Here we have 11 point defects in crystals that contain rubidium, and for each one the maximum atomic spin moment and defect formation energy were calculated with PBEsol, using VASP.

| crystal | crystal structure | defect | max. spin moment of an atom (μB) | defect formation energy (eV) |
|---|---|---|---|---|
| Rb2PtCl6 | Fm-3m | Cl vacancy, cell of 35 atoms | 0.5 | 1.77 |
| Rb4TiSe4 | P-43m | Ti vacancy, cell of 35 atoms | 0.4 | 7.16 |
| Rb2IBr | P4/mmm | H interstitial, cell of 33 atoms | 0.3 | 2.11 |
| RbLaS2 | R-3m | La vacancy, cell of 27 atoms | 0.2 | 10.25 |
| Rb4VGaF12 | P-3m1 | Rb interstitial, cell of 37 atoms | 0.7 | -2.46 |
| RbKRhF6 | F-43m | F interstitial, cell of 37 atoms | 0.8 | 0.53 |
| RbBF4 | Cmcm | F vacancy (site 2 of 2), cell of 35 atoms | 0.3 | 6.49 |
| Rb2SnCl6 | Fm-3m | Cl-on-Sn antisite, cell of 36 atoms | 0.3 | 7.20 |
| RbLiSe | P4/nmm | Li-on-Se antisite, cell of 24 atoms | 0.0 | 5.43 |
| Rb3Cr2Cl9 | P6_3/mmc | Cr interstitial, cell of 29 atoms | 3.7 | 1.00 |
| CsRbH2 | P4/mmm | Cs interstitial, cell of 33 atoms | 0.1 | 4.47 |

- If you run down the column, the Cr interstitial in Rb3Cr2Cl9 has the largest maximum atomic spin moment at 3.7 μB, and the Li-on-Se antisite in RbLiSe has the smallest at 0.0 μB.
- If you sort by defect formation energy, the maximum atomic spin moments tend to drop as you go, so a higher defect formation energy mostly goes with a smaller maximum atomic spin moment.
- Compare the Ti vacancy in Rb4TiSe4 with the Cs interstitial in CsRbH2. The defect formation energy is higher for the Ti vacancy in Rb4TiSe4 (7.16 eV against 4.47 eV), but the maximum atomic spin moment of the Ti vacancy in Rb4TiSe4 is larger (0.4 μB against 0.1 μB).
- Averaged over the 3 crystals that contain chlorine, the maximum atomic spin moment is 1.5 μB. For the remaining ones it is 0.3 μB.

All the defects are neutral, with energies taken for atoms exchanged with the pure elements.